We calculated density and volume per atom for 8 crystals of two elements. The method was PBE and the program was VASP. The results are collected in the table below. Keep in mind that the mean atomic mass is fixed by the formula. It is not an outcome of the calculations.

| crystal | structure | density (g/cm³) | mean atomic mass (u) | volume per atom (Å³) |
|---|---|---|---|---|
| GaOs4 | Pm-3m | 16.0 | 166.1 | 17.20 |
| WTe | P4/nmm | 9.2 | 155.7 | 28.05 |
| Al2W3 | R-3m | 12.8 | 121.1 | 15.74 |
| In3P | Fm-3m | 6.3 | 93.9 | 24.75 |
| CuRu4 | P-3m1 | 11.4 | 93.6 | 13.60 |
| NaZr3 | Cu3Au type | 5.3 | 74.2 | 23.35 |
| Ca7Se | Fm-3m | 2.0 | 44.9 | 37.61 |
| Al2O | P1 | 2.6 | 23.3 | 14.73 |

The highest density in this set belongs to GaOs4, and the lowest density belongs to Ca7Se. Their values are 16.0 g/cm³ and 2.0 g/cm³. Sorting the rows by mean atomic mass reveals a pattern. Crystals whose mean atomic mass is higher tend to have a density that is higher, though not in every case. WTe and Al2W3 go against this tendency. WTe has the higher mean atomic mass of the two (155.7 u and 121.1 u), but its density of 9.2 g/cm³ is lower than that of Al2W3, which is 12.8 g/cm³. At first sight it is odd that WTe is less dense than Al2W3, since its atoms are heavier. The volume per atom explains it. It is 28.05 Å³ for WTe and 15.74 Å³ for Al2W3. Because density is mass over volume, this difference outweighs the larger mass.